# Crystals of space group P2: net spin moments per atom

The table below lists the net spin moments per atom of 9 crystals of space group P2, calculated with r2SCAN in VASP 6.6.1. Structural relaxation preceded the calculations and was done with PBE+U. Unlike the other columns, the mean atomic mass follows from the formula alone and was not calculated. These results say nothing about whether each crystal can be made. Several exist only on paper.

```
crystal      mean atomic mass (u)  net moment per atom (μB)
Tl4Fe3CoO8                  73.25                      0.06
YCoW2O8                     53.63                      0.17
ZrTa2CoO8                   53.34                      0.25
Cr3CuAg4O8                  48.69                      0.07
Al7CoBi4O18                 45.72                      0.00
VAgTe3O12                   43.15                      0.00
Nb2VZnO8                    35.84                      0.00
LiCr3O6                     25.89                      0.70
Li4MnF8                     18.05                      0.23
```

No clear connection between net spin moment per atom and mean atomic mass appears in these data.